## Results for crystals of four elements: bulk modulus, volume per atom and density

For 6 crystals of four elements, the bulk modulus, volume per atom and density were calculated with PBE in GPAW. The results are given in the following table.

```
crystal      structure  bulk modulus (GPa)  volume per atom (Å³)  density (g/cm³)
Y2ScAlN4        I4/mmm                 175                12.681             5.01
ZrTi3Ni4Sn4      P-43m                 125                17.977             7.27
AlInSbAs          P3m1                  49                29.655             4.74
Zn2HgTe2S         P3m1                  44                28.438             6.02
Cs2Rb2Se3S3         Cm                  11                36.088             3.54
Cs4HI2F           Cmmm                   9                43.907             3.81
```

At 7.27 g/cm³, the density of ZrTi3Ni4Sn4 is the highest in this set. That of Cs2Rb2Se3S3, at 3.54 g/cm³, is the lowest. The data indicate that density and volume per atom tend to move in opposite directions. A higher density is mostly accompanied by a smaller volume per atom. This does not hold for ZrTi3Ni4Sn4 and Y2ScAlN4. The density is 7.27 g/cm³ for ZrTi3Ni4Sn4 and 5.01 g/cm³ for Y2ScAlN4, whereas the volume per atom is 17.977 Å³ for ZrTi3Ni4Sn4 and 12.681 Å³ for Y2ScAlN4, so that the volume per atom of ZrTi3Ni4Sn4 is larger. A larger volume per atom would by itself make ZrTi3Ni4Sn4 less dense than Y2ScAlN4. Its atoms, however, are heavier on average (78.7 u against 38.2 u), and this accounts for its higher density. Calculations with PBE usually overestimate the volume slightly, and the density is accordingly slightly underestimated.